**Data on oxygen-doped crystals that contain boron: substitution energy and change in volume per atom**

The table lists the substitution energy and change in volume per atom of 7 oxygen-doped crystals that contain boron, calculated with PBEsol in Quantum ESPRESSO 7.5.

```
crystal,crystal structure,defect,substitution energy (eV),change in volume (%)
LaBN2,P-1,"O-doped, cell of 24 atoms",-2.202,-0.152
BN,zinc blende,"O-doped, cell of 54 atoms",2.088,0.337
Fe23B6,Fm-3m,"O-doped, cell of 29 atoms",0.362,1.071
Al3B5N8,Cm,"O-doped, cell of 32 atoms",-0.646,0.921
CrB,Cmcm,"O-doped, cell of 24 atoms",0.726,1.296
Ti4Al2BC,P-3m1,"O-doped, cell of 32 atoms",-3.805,-0.932
VB2,P6/mmm,"O-doped, cell of 24 atoms",2.164,2.373
```

Of all entries, O-doped VB2 has the highest substitution energy (2.164 eV) and O-doped Ti4Al2BC the lowest (-3.805 eV). Crystals with a larger change in volume per atom mostly have a higher substitution energy as well. O-doped Fe23B6 departs from this pattern relative to O-doped BN. Its change in volume per atom is larger, 1.071 % against 0.337 %, while its substitution energy is lower, 0.362 eV against 2.088 eV. The defects are in the neutral charge state, and their energies are given for exchange of atoms with the pure elements.